Crystals of space group P4/mmm: bulk modulus, shear modulus and mean nearest-neighbour distance

For 8 crystals of space group P4/mmm I calculated the bulk modulus, shear modulus and mean nearest-neighbour distance with RPBE, using SIESTA 5.4.2. The results are in the table below.

```
crystal,bulk modulus (GPa),shear modulus (GPa),mean nearest-neighbour distance (Å)
MgAlHC,113.64,79.3,2.1651
AgAu,90.94,24.4,2.9703
YScN2,165.17,129.4,2.3770
RhW,286.85,149.7,2.7682
NiPtRu2,255.02,121.0,2.6698
TiCdSO2,108.53,59.2,2.2117
HfNbC2,261.86,191.8,2.2896
TaNbC2,306.75,195.3,2.2491
```

Of all entries, AgAu has the largest mean nearest-neighbour distance, at 2.9703 Å, and MgAlHC has the smallest, at 2.1651 Å. I see no clear relation between shear modulus and mean nearest-neighbour distance in this table.